Longitudinal speed of sound, transverse speed of sound and volume per atom of crystals of two elements

We used the unnamed code with r2SCAN to calculate the longitudinal speed of sound, transverse speed of sound and volume per atom of 18 crystals of two elements. The table shows what came out.

| crystal | structure | longitudinal speed of sound (km/s) | transverse speed of sound (km/s) | volume per atom (Å³) |
|---|---|---|---|---|
| PbTe | rock salt | 3.111 | 1.8 | 34.87 |
| Lu2Se3 | Immm | 3.583 | 2.1 | 27.34 |
| Lu5Sn3 | P6_3/mcm | 3.820 | 2.3 | 26.14 |
| MgTe | R3m | 3.849 | 1.9 | 33.80 |
| HfZn3 | Fm-3m | 3.959 | 1.8 | 15.71 |
| Li5Zr2 | R-3m | 4.038 | 2.3 | 20.07 |
| InAs | wurtzite | 4.148 | 2.3 | 28.49 |
| ZnPt | P4/mmm | 4.382 | 2.2 | 14.15 |
| MgTe | rock salt | 4.460 | 2.7 | 26.32 |
| ScAg | CsCl type | 4.583 | 2.3 | 19.89 |
| ScTe | NiAs type | 4.584 | 2.6 | 25.66 |
| Pt5Rh3 | I4/mmm | 4.727 | 2.3 | 14.70 |
| MgCu2 | P6/mmm | 4.959 | 2.6 | 14.04 |
| ErAl2 | cubic Laves | 5.314 | 3.3 | 19.65 |
| RhRu3 | Cu3Au type | 7.006 | 4.2 | 13.57 |
| Si7Sn | Pmm2 | 7.449 | 4.5 | 21.71 |
| CoSi2 | fluorite | 7.691 | 3.9 | 12.51 |
| NbO2 | rutile | 8.220 | 4.2 | 11.77 |

- The largest volume per atom we found belongs to PbTe, at 34.87 Å³. The smallest belongs to NbO2, at 11.77 Å³.
- Most of the time, the crystals whose volume per atom is larger are the ones whose longitudinal speed of sound is lower.
- This does not hold for Si7Sn and ZnPt, though: the volume per atom of Si7Sn is larger (21.71 Å³ compared with 14.15 Å³), yet its longitudinal speed of sound is higher than that of ZnPt (7.449 km/s compared with 4.382 km/s).
- We split the table into the 4 crystals that contain tellurium and the others. The mean volume per atom is 30.16 Å³ for the first group and 18.55 Å³ for the second.